# Density of states near the Fermi level and degree of spin polarisation near the Fermi level of crystals of space group Fm-3m

VASP calculations with LAK supplied the density of states near the Fermi level and degree of spin polarisation near the Fermi level of the 9 crystals of space group Fm-3m tabulated below. The geometries used here come from an earlier relaxation with PBE.

```json
[
  {"crystal": "TiVCl2F6", "DOS within 0.2 eV of the Fermi level (states/eV per atom)": 1.62, "degree of spin polarisation (%)": 25},
  {"crystal": "VMoCl2F6", "DOS within 0.2 eV of the Fermi level (states/eV per atom)": 1.45, "degree of spin polarisation (%)": 16},
  {"crystal": "VCrCl2F6", "DOS within 0.2 eV of the Fermi level (states/eV per atom)": 1.25, "degree of spin polarisation (%)": 100},
  {"crystal": "Ni3Ag", "DOS within 0.2 eV of the Fermi level (states/eV per atom)": 0.96, "degree of spin polarisation (%)": 72},
  {"crystal": "Ni7Pt", "DOS within 0.2 eV of the Fermi level (states/eV per atom)": 0.93, "degree of spin polarisation (%)": 70},
  {"crystal": "Ba2InReO6", "DOS within 0.2 eV of the Fermi level (states/eV per atom)": 0.44, "degree of spin polarisation (%)": 100},
  {"crystal": "Y2TiAlO6", "DOS within 0.2 eV of the Fermi level (states/eV per atom)": 0.40, "degree of spin polarisation (%)": 79},
  {"crystal": "Y2AlRuO6", "DOS within 0.2 eV of the Fermi level (states/eV per atom)": 0.27, "degree of spin polarisation (%)": 100},
  {"crystal": "Ba2FeMoO6", "DOS within 0.2 eV of the Fermi level (states/eV per atom)": 0.20, "degree of spin polarisation (%)": 100}
]
```

Split by whether they contain chlorine, the crystals give mean degrees of spin polarisation near the Fermi level of 47 % for the 3 that do and 87 % for the others. In most cases, a crystal whose density of states near the Fermi level is higher has a lower degree of spin polarisation near the Fermi level. Against the trend, VCrCl2F6 combines a higher density of states near the Fermi level than Y2TiAlO6 (1.25 states/eV per atom versus 0.40 states/eV per atom) with a higher degree of spin polarisation near the Fermi level (100 % versus 79 %).